The table below lists the density, maximum atomic spin moment and formation energy of 12 crystals of space group P3m1, as calculated with PBEsol in VASP.

```
crystal      density (g/cm³)  max. spin moment of an atom (μB)  formation energy (eV/atom)
EuSiCO                 5.452                              6.19                       -0.35
MgMnTe2                4.342                              4.30                       -0.34
Mn3Cu2PtSb3            8.533                              3.91                        0.00
MnNiSbI                7.467                              3.44                        0.04
Fe2Co5Pt3             13.373                              2.52                        0.11
ZnCoSO                 4.898                              2.42                       -0.55
ZrNb4CrN6              8.012                              2.12                       -1.22
CoNi2Pd               10.071                              1.82                        0.09
CoCu3Pt2              13.914                              1.75                       -0.02
NbCrRu2N4              8.609                              1.57                       -0.20
Co3Ru2Mo              10.729                              1.23                        0.17
TiAlCo8W2             10.934                              0.62                       -0.15
```

Among all entries, the maximum atomic spin moment is largest for EuSiCO, with 6.19 μB, and smallest for TiAlCo8W2, with 0.62 μB. A larger maximum atomic spin moment is, for the most part, accompanied by a lower density. One departure from the trend concerns Fe2Co5Pt3 and NbCrRu2N4. With a maximum atomic spin moment of 2.52 μB, Fe2Co5Pt3 lies above NbCrRu2N4 at 1.57 μB, but its density, 13.373 g/cm³, is higher than that of NbCrRu2N4, 8.609 g/cm³. A similar departure is observed when Mn3Cu2PtSb3 is compared with ZnCoSO. The maximum atomic spin moment is larger for Mn3Cu2PtSb3 (3.91 μB) than for ZnCoSO (2.42 μB), whereas the density of Mn3Cu2PtSb3 (8.533 g/cm³) is higher than that of ZnCoSO (4.898 g/cm³).